Calculated here with LDA in the unnamed code: band gaps of 6 crystals of space group Fddd, one row per crystal. The mean atomic mass follows from the formula alone and is not an output of the runs.

\begin{tabular}{lrr}
\hline
crystal & band gap (eV) & mean atomic mass (u) \\
\hline
TiGe2 & 0.0 & 64.4 \\
Al2Ru & 0.1 & 51.7 \\
RuAl2 & 0.1 & 51.7 \\
S & 1.6 & 32.1 \\
Na2MoO4 & 4.1 & 29.4 \\
SiO2 & 5.6 & 20.0 \\
\hline
\end{tabular}

Looking down the band gap column, the values run from 0.0 eV for TiGe2 to 5.6 eV for SiO2.